**Calculated mean nearest-neighbour distance and density of crystals of three elements**

The table below lists the mean nearest-neighbour distance and density of 17 crystals of three elements, as calculated with WC in Quantum ESPRESSO. It should be kept in mind that the mean atomic mass follows from the formula alone and is not a computed result.

\begin{tabular}{lrrrr}
\hline
crystal & structure & mean atomic mass (u) & mean nearest-neighbour distance (Å) & density (g/cm³) \\
\hline
NaSbF6 & Fm-3m & 32 & 1.96 & 2.836 \\
Mg3SeO2 & P-3m1 & 31 & 2.29 & 3.982 \\
Al2SbAs & P3m1 & 63 & 2.53 & 4.012 \\
ZrSiO4 & I4\_1/amd & 31 & 1.71 & 4.646 \\
CsPbBr3 & cubic perovskite & 116 & 3.18 & 4.745 \\
Al2InSb3 & P3m1 & 89 & 2.69 & 4.780 \\
ZnSiN2 & P3m1 & 30 & 1.78 & 4.813 \\
Na2Cd3Te4 & P-43m & 99 & 2.90 & 4.888 \\
BaZrO3 & I4/mcm & 55 & 2.24 & 6.275 \\
ScSn3As4 & Pm-3m & 88 & 2.83 & 6.388 \\
VRuSi & half-Heusler & 60 & 2.45 & 6.573 \\
TlAgI2 & I4/mcm & 142 & 3.01 & 7.389 \\
TiCoSb & half-Heusler & 76 & 2.52 & 7.707 \\
CdHgS2 & P4/mmm & 94 & 2.71 & 7.772 \\
TlHO2 & Pa-3 & 59 & 1.48 & 9.307 \\
VPtSi & half-Heusler & 91 & 2.50 & 9.487 \\
ScAuGe & P6\_3mc & 105 & 2.66 & 9.523 \\
\hline
\end{tabular}

The mean nearest-neighbour distance ranges from 1.48 Å for TlHO2 to 3.18 Å for CsPbBr3. A general tendency may be observed here: the larger the mean nearest-neighbour distance, the higher, as a rule, the mean atomic mass. The tendency does not hold in every case. Compare Mg3SeO2 and TlHO2: the former has the larger mean nearest-neighbour distance (2.29 Å against 1.48 Å), but its mean atomic mass is lower (31 u against 59 u). The tendency also fails for ScSn3As4 compared with ScAuGe. The mean nearest-neighbour distance of ScSn3As4 is larger, 2.83 Å as opposed to 2.66 Å, yet ScSn3As4 has the lower mean atomic mass, 88 u as against 105 u.